# Mean nearest-neighbour distance and density across crystals of space group Pm

The following table collects calculated values of the mean nearest-neighbour distance and density for 11 crystals of space group Pm. Each value was obtained with PBEsol, as implemented in the unnamed code.

| crystal | mean nearest-neighbour distance (Å) | density (g/cm³) |
|---|---|---|
| Ca4ZrHf3S12 | 2.56 | 4.7 |
| Sc3B5As7P | 2.13 | 4.7 |
| CrAg6GeS8 | 2.28 | 5.1 |
| Mg2Cd2TeS3 | 2.50 | 4.0 |
| Al3Ga4InSb6As2 | 2.57 | 5.0 |
| Ga2In2SbAs3 | 2.52 | 5.5 |
| PdPt3Ge4 | 2.49 | 12.7 |
| Pt4SiGe3 | 2.46 | 13.4 |
| Si7GeC8 | 1.89 | 3.6 |
| SiGe18Pb | 2.46 | 5.5 |
| Pd7PtSi4Ge4 | 2.46 | 9.1 |

The mean nearest-neighbour distance ranges from 1.89 Å for Si7GeC8 to 2.57 Å for Al3Ga4InSb6As2. There is no discernible relation between the mean nearest-neighbour distance and the density in these data.